## Calculated mean nearest-neighbour distance and density of crystals that contain gallium

This table lists the mean nearest-neighbour distance and density of 11 crystals that contain gallium, which I calculated with PBEsol in Quantum ESPRESSO. The mean atomic mass follows from the chemical formula alone, so it is not a computed result.

| crystal | structure | mean nearest-neighbour distance (Å) | mean atomic mass (u) | density (g/cm³) |
|---|---|---|---|---|
| AlGa5N6 | P3m1 | 1.932 | 38.30 | 5.66 |
| Nb2GaInO8 | P2 | 1.935 | 41.53 | 6.10 |
| Sc2GaN3 | P-6m2 | 2.078 | 33.61 | 4.49 |
| Ga2InN3 | P-3m1 | 2.159 | 49.38 | 7.86 |
| KGaO2 | R-3m | 2.191 | 35.20 | 4.85 |
| YScGa2N4 | R-3m | 2.204 | 41.17 | 6.20 |
| Ba3GaO5 | I4/mcm | 2.228 | 62.41 | 6.15 |
| AlGa3In2P6 | Cm | 2.380 | 54.30 | 4.14 |
| Ti2GaSi | P6_3/mmc | 2.524 | 48.39 | 4.81 |
| Li2GaPTe | P4/mmm | 2.545 | 48.44 | 4.11 |
| GaIn3As4 | P3m1 | 2.566 | 89.23 | 5.52 |

I see a tendency for crystals with a larger mean nearest-neighbour distance to have a higher mean atomic mass too, with some exceptions. This does not hold for KGaO2 and Nb2GaInO8: KGaO2 has the larger mean nearest-neighbour distance of the two, 2.191 Å against 1.935 Å, and still the lower mean atomic mass, 35.20 u against 41.53 u. Although Li2GaPTe (2.545 Å) and GaIn3As4 (2.566 Å) are close in mean nearest-neighbour distance, their mean atomic mass differs clearly, with 48.44 u for Li2GaPTe against 89.23 u for GaIn3As4.